## Calculated density, mean nearest-neighbour distance and band gap of crystals with the zinc-blende structure

The density, mean nearest-neighbour distance and band gap of 8 crystals with the zinc-blende structure were calculated with PBE+D2. The program was Quantum ESPRESSO. The results are in the table. Note the mean atomic mass column. It is taken from the formula, not from the calculations.

| crystal | mean atomic mass (u) | density (g/cm³) | mean nearest-neighbour distance (Å) | band gap (eV) |
|---|---|---|---|---|
| CuI | 95.22 | 6.01 | 2.58 | 1.27 |
| BAs | 42.87 | 5.23 | 2.07 | 1.20 |
| SiC | 20.05 | 3.23 | 1.88 | 1.37 |
| SiGe | 50.36 | 4.00 | 2.39 | 0.54 |
| AlN | 20.49 | 3.23 | 1.90 | 3.32 |
| BN | 12.41 | 3.50 | 1.56 | 4.48 |
| InN | 64.41 | 6.88 | 2.16 | 0.00 |
| BP | 20.89 | 3.01 | 1.96 | 1.23 |

As a rule, the mean nearest-neighbour distance is larger in the crystals whose mean atomic mass is higher. The rule is not strict. The trend fails for InN and SiGe. Their mean atomic mass values are 64.41 u and 50.36 u. Their mean nearest-neighbour distance values are 2.16 Å and 2.39 Å. The mean nearest-neighbour distance of InN is smaller, although its mean atomic mass is higher. CuI has the largest mean nearest-neighbour distance in the table, 2.58 Å. The smallest mean nearest-neighbour distance belongs to BN, with 1.56 Å. Going down the group in BN 1.56 Å, BP 1.96 Å, BAs 2.07 Å, the mean nearest-neighbour distance rises step by step.

The band gaps here come from PBE+D2. These are usually smaller than measured band gaps.